Crystals that contain aluminium: mean nearest-neighbour distance and formation energy

Listed are 19 crystals that contain aluminium with their mean nearest-neighbour distance and formation energy, all computed at the PBE level in Quantum ESPRESSO 7.5.

| crystal | mean nearest-neighbour distance (Å) | formation energy (eV/atom) |
|---|---|---|
| TiAlBi2O6 (P4/mmm) | 2.08 | -1.96 |
| Al3Ni9C (P4/mmm) | 2.24 | -0.35 |
| LiAl2Ir (Heusler) | 2.62 | -0.72 |
| Al4SbAsP2 (R3m) | 2.44 | -0.43 |
| Ba2AlSbO6 (P4/mmm) | 2.16 | -2.33 |
| AlBi3O6 (Cm) | 2.09 | -1.45 |
| GaAlN2 (Pmc2_1) | 1.92 | -0.93 |
| Sc2AlGaN4 (P4/mmm) | 2.15 | -1.13 |
| AlTlBi2 (P4/mmm) | 3.43 | 0.19 |
| AlGaIn2Se6 (R3) | 2.58 | -0.51 |
| Al2Ga2InP5 (Cm) | 2.40 | -0.46 |
| Al5Mo3 (P4/mmm) | 2.70 | -0.12 |
| Al4N3F3 (C2) | 1.88 | -1.89 |
| AlAgTe2 (R-3m) | 2.89 | -0.21 |
| Al5AsP4 (I-4m2) | 2.40 | -0.60 |
| Al4SbAs2P (Pm) | 2.47 | -0.41 |
| ScAlInN3 (I4mm) | 2.09 | -0.78 |
| LiHf2AlO6 (Pmm2) | 1.97 | -2.84 |
| AlIn3P4 (R3m) | 2.50 | -0.32 |

Crystals with a larger mean nearest-neighbour distance mostly have a higher formation energy. Against this, LiAl2Ir has a larger mean nearest-neighbour distance than Al3Ni9C (2.62 Å against 2.24 Å) but a lower formation energy (-0.72 eV/atom against -0.35 eV/atom). The 4 crystals that contain oxygen have a mean formation energy of -2.15 eV/atom, the others one of -0.58 eV/atom. The highest formation energy belongs to AlTlBi2 (0.19 eV/atom), the lowest formation energy to LiHf2AlO6 (-2.84 eV/atom).